Calculated elastic constant C11, longitudinal speed of sound and elastic constant C12 for crystals of space group P3m1 that contain nitrogen

The table below lists the elastic constant C11, longitudinal speed of sound and elastic constant C12 of 9 crystals of space group P3m1 that contain nitrogen, calculated with SevenNet-l3i5 in SevenNet 0.13.0. The column for the mean atomic mass is taken from the formula rather than from the calculations.

```json
[
  {"crystal": "YScAlN3", "mean atomic mass (u)": 34, "C11 (GPa)": 301.5, "longitudinal speed of sound (km/s)": 7.91, "C12 (GPa)": 132},
  {"crystal": "YScGaN3", "mean atomic mass (u)": 41, "C11 (GPa)": 305.5, "longitudinal speed of sound (km/s)": 7.13, "C12 (GPa)": 145},
  {"crystal": "InAlN2", "mean atomic mass (u)": 42, "C11 (GPa)": 246.5, "longitudinal speed of sound (km/s)": 6.73, "C12 (GPa)": 110},
  {"crystal": "MgSnN2", "mean atomic mass (u)": 43, "C11 (GPa)": 189.7, "longitudinal speed of sound (km/s)": 5.98, "C12 (GPa)": 86},
  {"crystal": "YScInN3", "mean atomic mass (u)": 48, "C11 (GPa)": 319.5, "longitudinal speed of sound (km/s)": 6.98, "C12 (GPa)": 129},
  {"crystal": "NbMo3CN3", "mean atomic mass (u)": 54, "C11 (GPa)": 490.7, "longitudinal speed of sound (km/s)": 7.65, "C12 (GPa)": 273},
  {"crystal": "CrWCN", "mean atomic mass (u)": 65, "C11 (GPa)": 738.1, "longitudinal speed of sound (km/s)": 6.94, "C12 (GPa)": 424},
  {"crystal": "NbMoN", "mean atomic mass (u)": 68, "C11 (GPa)": 275.0, "longitudinal speed of sound (km/s)": 5.85, "C12 (GPa)": 143},
  {"crystal": "Ta3VCN3", "mean atomic mass (u)": 81, "C11 (GPa)": 512.9, "longitudinal speed of sound (km/s)": 6.38, "C12 (GPa)": 244}
]
```

Looking at the elastic constant C12, MgSnN2 is at the low end of the table with 86 GPa and CrWCN at the high end with 424 GPa. A higher elastic constant C11 tends to come with a higher elastic constant C12 in this table. YScInN3 and NbMoN go against this: YScInN3 has an elastic constant C11 of 319.5 GPa and NbMoN one of 275.0 GPa, but the elastic constant C12 is 129 GPa for YScInN3 and 143 GPa for NbMoN, so that of YScInN3 is lower. In the series YScAlN3 132 GPa, YScGaN3 145 GPa, YScInN3 129 GPa, only one element changes, moving down its group, but the elastic constant C12 follows no single direction. The 3 crystals that contain carbon have a mean elastic constant C12 of 314 GPa, the others one of 124 GPa.